We calculated formation energy, mean nearest-neighbour distance and density for 20 crystals that contain osmium. The method was PBEsol. The program was VASP 6.6.1. The results are listed below. Mean atomic masses were not calculated by the method. They are taken from the formula.

```
crystal    structure  formation energy (eV/atom)  mean nearest-neighbour distance (Å)  mean atomic mass (u)  density (g/cm³)
Li2NbOsS6        R-3                      -0.651                               2.3601                  48.9              4.8
Li2NbOsN6        R-3                       0.292                               2.0183                  38.1              5.4
Li2TaOsS6         R3                      -0.671                               2.3555                  57.7              5.6
RbOs2Se6       Fd-3m                      -0.002                               2.5761                 104.4              6.5
Sr2MgOsO6      Fm-3m                      -2.316                               2.1000                  48.6              6.6
LaYMgOs        F-43m                      -0.005                               3.0965                 110.6              8.0
CaOs4Sb12       Im-3                      -0.134                               2.6749                 133.1              9.3
LuYMgOs        F-43m                      -0.160                               2.9935                 119.6              9.6
FeOsSb3As         Pm                      -0.094                               2.4755                 114.4              9.9
OsSnS         Pmn2_1                      -0.233                               2.4158                 113.7             10.6
MnCoNi5Os       Pmm2                       0.051                               2.4734                  74.7             11.2
MnCoOsSi       F-43m                      -0.308                               2.4932                  83.0             11.6
Al4NiOs3       Im-3m                      -0.457                               2.5731                  92.2             11.7
Nb3Os          Pm-3n                      -0.270                               2.6287                 117.2             11.7
Be2Os       P6_3/mmc                      -0.259                               2.2643                  69.4             12.1
OsB2        P6_3/mmc                      -0.225                               1.9737                  70.6             13.0
Co2Os           C2/c                       0.045                               2.4674                 102.7             15.2
Ta4Ru3Os          C2                      -0.198                               2.6737                 152.2             16.1
Ta4RuOs3          C2                      -0.165                               2.6823                 174.4             18.3
HgOs4Pb        P-6m2                       1.284                               2.5814                 194.8             19.5
```

The mean nearest-neighbour distance ranges from 1.9737 Å for OsB2 to 3.0965 Å for LaYMgOs. A larger mean nearest-neighbour distance tends to go with a higher mean atomic mass. Compare LaYMgOs with HgOs4Pb. The mean nearest-neighbour distance of LaYMgOs, 3.0965 Å, is larger than the 2.5814 Å of HgOs4Pb. The mean atomic mass of LaYMgOs, 110.6 u, is lower than the 194.8 u of HgOs4Pb. This goes against the tendency. Compare RbOs2Se6 with HgOs4Pb. Their mean nearest-neighbour distances nearly match, at 2.5761 Å and 2.5814 Å. Their mean atomic masses do not, at 104.4 u and 194.8 u.